## Band gaps results for crystals of space group Amm2 that contain oxygen

The following band gaps values were obtained from GPAW 26.7.0 calculations with HSE06@PBE. The set comprised 9 crystals of space group Amm2 that contain oxygen. The structures were not relaxed in these runs. They had been relaxed earlier with PBEsol. The mean atomic mass column was taken from the formula, not from the calculations.

| crystal | mean atomic mass (u) | band gap (eV) |
|---|---|---|
| Mg3CdO4 | 31.17 | 3.2 |
| Li2TaNbO6 | 38.37 | 5.4 |
| SrZrO3 | 45.37 | 5.4 |
| Cd2Ag2AsPO8 | 48.17 | 2.2 |
| Zr2HfSnO8 | 50.64 | 4.6 |
| SrHfO3 | 62.82 | 5.6 |
| NaHf2BiO6 | 68.49 | 4.8 |
| ZrSnPb2O6 | 72.03 | 3.4 |
| HfPbO3 | 86.74 | 3.7 |

The band gap did not follow the mean atomic mass in any evident way. The band gap was largest for SrHfO3 (5.6 eV) and smallest for Cd2Ag2AsPO8 (2.2 eV).